Crystals that contain gallium: calculated band gap, volume per atom, density and formation energy

For 8 crystals that contain gallium, the table shows the band gap, volume per atom, density and formation energy. These were obtained from SCAN calculations in VASP 6.6.1.

| crystal | band gap (eV) | volume per atom (Å³) | density (g/cm³) | formation energy (eV/atom) |
|---|---|---|---|---|
| Ga2InSbAs2 (P3m1) | 0.00 | 26.563 | 5.48 | -0.21 |
| Ga3InP4 (P-43m) | 1.53 | 21.423 | 4.34 | -0.40 |
| GaAlSb2 (P3m1) | 0.25 | 29.016 | 4.87 | -0.17 |
| Cr3GaO (Pm-3m) | 0.00 | 10.940 | 7.34 | -0.24 |
| GaInAs2 (Aem2) | 0.18 | 25.326 | 5.48 | -0.34 |
| GaInSbP (P3m1) | 0.16 | 26.940 | 5.20 | -0.23 |
| AlGaSbAs (P3m1) | 0.00 | 26.061 | 4.67 | -0.25 |
| ScGaN2 (P3m1) | 2.47 | 12.904 | 4.59 | -1.21 |

- Most crystals with a higher density have a smaller band gap. The rule is not strict.
- The tendency fails for GaInAs2 and AlGaSbAs. Of the two, GaInAs2 has the higher density, with 5.48 g/cm³ against 4.67 g/cm³. But the band gap of GaInAs2 is larger: 0.18 eV against 0.00 eV.
- AlGaSbAs and ScGaN2 are close in density (4.67 g/cm³, 4.59 g/cm³). They differ clearly in band gap (0.00 eV, 2.47 eV).